Gap between filled and empty levels and defect formation energy for a set of point defects in crystals that contain germanium

This table holds the gap between filled and empty levels and defect formation energy that I calculated for 10 point defects in crystals that contain germanium. The calculations were done with PBE in CP2K.

```
crystal   crystal structure                                                                                              defect  gap between filled and empty levels (eV)  defect formation energy (eV)
SiGeO4                 Cmmm                                                 O vacancy (next to 2 Ge and 1 Si), cell of 47 atoms                                     2.735                         3.979
Si3Ge3N8                P-6                                                                   Cu interstitial, cell of 29 atoms                                     0.000                         3.633
Si5Ge3                 C2/c                                                Ge vacancy (next to 1 Ge and 3 Si), cell of 31 atoms                                     0.000                         3.432
Si2Ge                  C2/m                                                          Si vacancy (site 4 of 4), cell of 35 atoms                                     0.000                         3.108
Si13Ge3                  Cm                                                         Si vacancy (site 9 of 13), cell of 31 atoms                                     0.336                         2.904
Si2GeN4              P2_1/m                                                   Ge-on-Si antisite (site 1 of 2), cell of 28 atoms                                     3.444                         2.758
Si6Ge5Sn               P3m1                                                                   Ge interstitial, cell of 37 atoms                                     0.000                         2.571
GeSe2                     –                                                          Se-on-Ge antisite, sheet, cell of 36 atoms                                     0.525                         1.432
SiGe11                 P3m1                                                  Si-on-Ge antisite (site 8 of 11), cell of 48 atoms                                     0.000                         0.126
SiGe                   Imm2  Si-on-Ge antisite (next to 3 Ge and 1 Si), −1% biaxial strain in the (001) plane, cell of 32 atoms                                     0.096                         0.048
```

Within this set, the defect formation energy does not follow the gap between filled and empty levels in any recognizable manner.